## Table of crystals of space group Fm-3m with band gap, density and volume per atom

What follows is a table of 9 crystals of space group Fm-3m. The band gap, density and volume per atom in it were calculated at the rev-vdW-DF2 level with CP2K 2026.2. The mean atomic mass column needs no calculation at all, since the formula fixes it.

```json
[
  {"crystal": "Y6GaInC2", "band gap (eV)": 0.0, "density (g/cm³)": 5.313, "volume per atom (Å³)": 23.2, "mean atomic mass (u)": 74.20},
  {"crystal": "Li3Y", "band gap (eV)": 0.0, "density (g/cm³)": 1.942, "volume per atom (Å³)": 23.5, "mean atomic mass (u)": 27.43},
  {"crystal": "Y6ZnGaC2", "band gap (eV)": 0.0, "density (g/cm³)": 5.023, "volume per atom (Å³)": 22.9, "mean atomic mass (u)": 69.26},
  {"crystal": "Ta3Mo", "band gap (eV)": 0.0, "density (g/cm³)": 15.339, "volume per atom (Å³)": 17.3, "mean atomic mass (u)": 159.70},
  {"crystal": "Li3Bi", "band gap (eV)": 0.4, "density (g/cm³)": 4.962, "volume per atom (Å³)": 19.2, "mean atomic mass (u)": 57.45},
  {"crystal": "Li3Sb", "band gap (eV)": 0.8, "density (g/cm³)": 3.347, "volume per atom (Å³)": 17.7, "mean atomic mass (u)": 35.65},
  {"crystal": "Li3As", "band gap (eV)": 1.2, "density (g/cm³)": 2.758, "volume per atom (Å³)": 14.4, "mean atomic mass (u)": 23.94},
  {"crystal": "Ba2ScNbO6", "band gap (eV)": 2.6, "density (g/cm³)": 5.941, "volume per atom (Å³)": 14.2, "mean atomic mass (u)": 50.85},
  {"crystal": "Sr2ZnWO6", "band gap (eV)": 3.1, "density (g/cm³)": 6.782, "volume per atom (Å³)": 12.7, "mean atomic mass (u)": 52.05}
]
```

As a rough rule, crystals with a larger volume per atom here tend to have a smaller band gap, though not in every case. For Li3Bi and Ta3Mo, the volume per atom is 19.2 Å³ and 17.3 Å³, and the band gap is 0.4 eV and 0.0 eV. Here the crystal with the larger volume per atom has the larger band gap, against the tendency.